**Results for sheets that contain antimony: mean nearest-neighbour distance, interlayer binding energy and layer spacing**

Calculated values of mean nearest-neighbour distance, interlayer binding energy and layer spacing are reported here for 7 sheets that contain antimony. All calculations used r2SCAN+D3(BJ) as implemented in VASP.

| crystal | form | mean nearest-neighbour distance (Å) | binding energy of the two layers (J/m²) | layer spacing (Å) |
|---|---|---|---|---|
| BiSbTe2Se | parallel, Te over Se | 3.011 | 0.31 | 10.24 |
| ScSbTe3 | turned 180°, Te over Sb | 2.932 | 0.31 | 10.39 |
| Sb2TeSe2 | parallel, Se over Se | 2.869 | 0.19 | 10.79 |
| BiSbTeSe2 | parallel, Se over Se | 2.896 | 0.18 | 10.89 |
| BiSbTe2S | turned 180°, Te over Te | 2.925 | 0.31 | 10.14 |
| GaSb | parallel, Sb over Ga | 2.751 | 0.41 | 9.33 |
| BiSbSe3 | turned 180°, Se over a deeper Se | 2.855 | 0.31 | 9.81 |

The layer spacing ranges from 9.33 Å for GaSb to 10.89 Å for BiSbTeSe2. The data show a tendency for layer spacing to decrease as interlayer binding energy increases: entries with a higher interlayer binding energy mostly have a smaller layer spacing. The mean layer spacing is 10.43 Å among the 4 crystals that contain selenium and 9.95 Å among the rest.